For 14 crystals that contain strontium I computed the density and volume per atom with PET-OMat-S in UPET. The table gives the results. The mean atomic mass is not a calculated result but follows from the formula.

| crystal | structure | density (g/cm³) | volume per atom (Å³) | mean atomic mass (u) |
|---|---|---|---|---|
| SrZrCo2O6 | P4/mmm | 6.276 | 10.391 | 39.27 |
| SrCrO3 | cubic perovskite | 5.368 | 11.607 | 37.52 |
| Ba2SrTi3O9 | Cmm2 | 5.483 | 13.120 | 43.32 |
| Sr2ZrTiO6 | I4/m | 5.161 | 13.202 | 41.03 |
| Sr2GaPN4 | P4mm | 5.060 | 13.618 | 41.50 |
| SrSnO3 | I4/mcm | 6.138 | 13.761 | 50.87 |
| Sr3Hf2O7 | I4/mmm | 6.779 | 14.938 | 60.99 |
| BaSrH4 | P4/mmm | 3.322 | 19.078 | 38.16 |
| SrGaSnH | P3m1 | 5.131 | 22.415 | 69.27 |
| SrCu2Sb2 | P4/nmm | 6.675 | 22.800 | 91.65 |
| SrCaN | P2/c | 2.739 | 28.642 | 47.24 |
| SrLi3AlTe4 | P-43m | 3.739 | 31.866 | 71.76 |
| Sr4Sn3 | I-43d | 4.539 | 36.932 | 100.94 |
| SrPb | Cmcm | 6.519 | 37.552 | 147.41 |

In general, where the mean atomic mass is higher, the volume per atom tends to be larger too. Ba2SrTi3O9 and BaSrH4 go against this. Ba2SrTi3O9 has the higher mean atomic mass of the two (43.32 u against 38.16 u), but its volume per atom of 13.120 Å³ is smaller than the 19.078 Å³ of BaSrH4. The largest volume per atom I found is that of SrPb (37.552 Å³). The smallest volume per atom is that of SrZrCo2O6 (10.391 Å³).